The table lists band gaps for 10 crystals that contain germanium, calculated at the MS2 level with GPAW. The geometries were relaxed with PBEsol prior to these calculations. Mean atomic masses are taken from the formulas, not from the calculations.

| crystal | structure | mean atomic mass (u) | band gap (eV) |
|---|---|---|---|
| HfFeGe | P-62m | 102.3 | 0.000 |
| Li2AuGe | F-43m | 70.9 | 0.000 |
| Si4Ge3SnC2 | Cm | 47.3 | 0.000 |
| Ge2SnSe3 | Immm | 83.5 | 0.000 |
| NiPdGe2 | Pmn2_1 | 77.6 | 0.000 |
| ZrNiGe | half-Heusler | 74.2 | 0.735 |
| SiGe5N8 | R-3m | 35.9 | 2.499 |
| GeO2 | P6_222 | 34.9 | 3.585 |
| Ge2CO6 | C2 | 28.1 | 4.162 |
| SiGeO4 | F-43m | 27.5 | 4.374 |

The 3 crystals that contain oxygen have a mean band gap of 4.040 eV, the others one of 0.462 eV. Crystals with a higher mean atomic mass mostly have a smaller band gap, though not without exception. Compare ZrNiGe with Si4Ge3SnC2: the mean atomic mass is 74.2 u against 47.3 u, while the band gap is 0.735 eV against 0.000 eV, so the band gap of ZrNiGe is larger despite its higher mean atomic mass.